**The maximum zone-centre phonon frequency without LO shift, mean nearest-neighbour distance, formation energy and minimum optical phonon frequency of selected crystals that contain barium, as calculated**

This data set lists the maximum zone-centre phonon frequency without LO shift, mean nearest-neighbour distance, formation energy and minimum optical phonon frequency of 14 crystals that contain barium, all calculated with PBEsol in GPAW.

| crystal | structure | max. phonon at Γ, no LO shift (cm⁻¹) | mean nearest-neighbour distance (Å) | formation energy (eV/atom) | min. optical phonon at Γ (cm⁻¹) |
|---|---|---|---|---|---|
| BaPd2P2 | P4/mmm | 329.1 | 2.62 | −0.83 | 92.85 |
| BaSrZnAs2 | P3m1 | 192.8 | 2.86 | −0.80 | 58.71 |
| BaMoO3 | cubic perovskite | 541.3 | 2.17 | −2.49 | 143.76 |
| Ba3GeTe4 | Pm-3m | 126.3 | 3.39 | −1.18 | −132.52 |
| BaIn2Si2 | P4mm | 294.5 | 2.85 | −0.04 | 53.05 |
| BaCdPt | P-6m2 | 154.1 | 2.96 | −0.50 | 51.67 |
| BaLiH3 | cubic perovskite | 932.0 | 2.14 | −0.57 | 292.96 |
| BaCu2O2 | I4/mmm | 392.0 | 2.32 | −1.00 | −242.81 |
| BaSn5 | P6/mmm | 129.9 | 3.15 | −0.36 | 34.65 |
| BaNa2S2 | P-3m1 | 219.9 | 2.88 | −1.50 | 104.34 |
| BaGa5 | P6/mmm | 172.5 | 2.84 | −0.31 | 60.53 |
| Ba2SnS3 | P-3m1 | 236.2 | 3.06 | −1.53 | 22.02 |
| BaSnO3 | cubic perovskite | 609.4 | 2.23 | −2.30 | 126.52 |
| BaCdPF | P4/nmm | 291.5 | 2.65 | −1.84 | 59.22 |

Of all entries, BaLiH3 has the highest maximum zone-centre phonon frequency without LO shift, at 932.0 cm⁻¹, while Ba3GeTe4 has the lowest maximum zone-centre phonon frequency without LO shift, at 126.3 cm⁻¹. As a rule, though not without exceptions, the crystals whose maximum zone-centre phonon frequency without LO shift is higher are those whose mean nearest-neighbour distance is smaller.

Set against BaGa5, Ba2SnS3 breaks the pattern: with 236.2 cm⁻¹ its maximum zone-centre phonon frequency without LO shift is higher than the 172.5 cm⁻¹ of BaGa5, but with 3.06 Å its mean nearest-neighbour distance is larger than the 2.84 Å of BaGa5. The 3 crystals that contain oxygen have a mean maximum zone-centre phonon frequency without LO shift of 514.2 cm⁻¹, compared with 279.9 cm⁻¹ for the rest.

The phonon frequencies are tabulated with imaginary values written as negative numbers, and a structure with such a value is not stable in this form.